# Computed band gaps of crystals that contain barium

We calculate the band gaps of 17 crystals that contain barium with HSE06 in PySCF 2.15.1 and collect the values in the table below. The calculations start from structures already relaxed with PBE. The mean atomic mass does not come from the calculations. It follows from the formula.

```
crystal                    band gap (eV)  mean atomic mass (u)
BaF2 (fluorite)                     8.53                    58
BaS2 (C2/c)                         2.53                    67
BaLiAs (P-6m2)                      1.23                    73
BaSnO3 (cubic perovskite)           1.55                    61
BaS (rock salt)                     3.23                    85
BaAg2SnS4 (I222)                    1.10                    75
BaPbPI (Pmm2)                       0.47                   126
BaTiO3 (Amm2)                       3.74                    47
BaPbTeSe (R3m)                      1.99                   138
BaPbAsI (Pmm2)                      0.52                   137
BaTiO3 (cubic perovskite)           2.94                    47
BaZrO3 (cubic perovskite)           4.49                    55
BaTiO3 (R3m)                        3.97                    47
BaCd2P2 (P-3m1)                     1.21                    85
BaSe (rock salt)                    2.92                   108
CsBa2AsBr2 (P-6m2)                  1.52                   107
BaSrF4 (P4/mmm)                     8.37                    50
```

BaPbPI shows the smallest band gap, 0.47 eV, and BaF2 the largest, 8.53 eV. The table shows a tendency for the mean atomic mass to decrease as the band gap increases. Compare BaPbTeSe with BaAg2SnS4: BaPbTeSe has the larger band gap (1.99 eV versus 1.10 eV) but the higher mean atomic mass (138 u versus 75 u). Nearly equal band gaps, 2.94 eV for BaTiO3 (cubic perovskite) and 2.92 eV for BaSe, come with mean atomic masses that differ clearly, 47 u and 108 u. The mean band gap is 0.99 eV for the 3 crystals that contain lead and 3.38 eV for all others. These results say nothing about whether every crystal here can actually be made. Some are known only from calculations.